**Density of states near the Fermi level and Fermi velocity of crystals that contain silver**

Calculations with LDA in FLEUR give the density of states near the Fermi level and Fermi velocity shown here. The set holds 7 crystals that contain silver. All structures come from an earlier relaxation with PBE. Unlike the other values, the mean atomic mass is not computed. It is read off the formula.

| crystal | structure | DOS within 0.2 eV of the Fermi level (states/eV per atom) | mean Fermi velocity (×10⁵ m/s) | mean atomic mass (u) |
|---|---|---|---|---|
| Ga2Ag | P4/mmm | 0.34 | 10.085 | 82.44 |
| Ga2CoAg | Amm2 | 0.50 | 5.203 | 76.56 |
| LuAg | CsCl type | 0.55 | 6.123 | 141.42 |
| CdAg2Pb | Pmm2 | 0.32 | 8.657 | 133.84 |
| TiAl2Ag | R3m | 0.69 | 2.923 | 52.43 |
| CaAg | Cmcm | 0.59 | 5.343 | 73.97 |
| ScAgSe2 | P4/mmm | 0.34 | 5.070 | 77.69 |

Look at Fermi velocity and mean atomic mass side by side. A higher Fermi velocity usually comes with a higher mean atomic mass. Take Ga2Ag and LuAg. Ga2Ag has the higher Fermi velocity, 10.085 ×10⁵ m/s against 6.123 ×10⁵ m/s. But its mean atomic mass is lower, 82.44 u against 141.42 u. Fermi velocity spans from 2.923 ×10⁵ m/s for TiAl2Ag to 10.085 ×10⁵ m/s for Ga2Ag. So Ga2Ag has the highest Fermi velocity and TiAl2Ag the lowest Fermi velocity.